## Crystals of two elements: band gap, density and volume per atom

This table holds calculated band gap, density and volume per atom for 10 crystals of two elements. The method was r2SCAN+D3(BJ)-ATM, and the unnamed program. The mean atomic mass requires no calculation of the kind described here. It is fixed by the formula.

\begin{tabular}{lrrrrr}
\hline
crystal & structure & mean atomic mass (u) & band gap (eV) & density (g/cm³) & volume per atom (Å³) \\
\hline
SrO & rock salt & 51.81 & 3.8 & 5.1 & 17.0 \\
ZnAg & CsCl type & 86.62 & 0.0 & 9.4 & 15.3 \\
BeAu & P2\_13 & 102.99 & 0.0 & 13.4 & 12.8 \\
HfO2 & P4\_2/mnm & 70.16 & 4.5 & 9.3 & 12.5 \\
PtRh2 & Immm & 133.63 & 0.0 & 15.7 & 14.2 \\
NbS & NiAs type & 62.48 & 0.0 & 6.7 & 15.5 \\
NaH & rock salt & 12.00 & 4.4 & 1.5 & 13.4 \\
HC2 & P2\_1/c & 8.34 & 2.6 & 1.4 & 9.6 \\
CaCl2 & Pnnm & 36.99 & 6.1 & 2.2 & 27.5 \\
TaSe5 & Cmcm & 95.97 & 0.0 & 6.4 & 25.0 \\
\hline
\end{tabular}

The data indicate that a smaller band gap is usually found alongside a higher mean atomic mass. Compared with HC2, HfO2 has a higher mean atomic mass, 70.16 u against 8.34 u. Its band gap, however, is larger: 4.5 eV against 2.6 eV.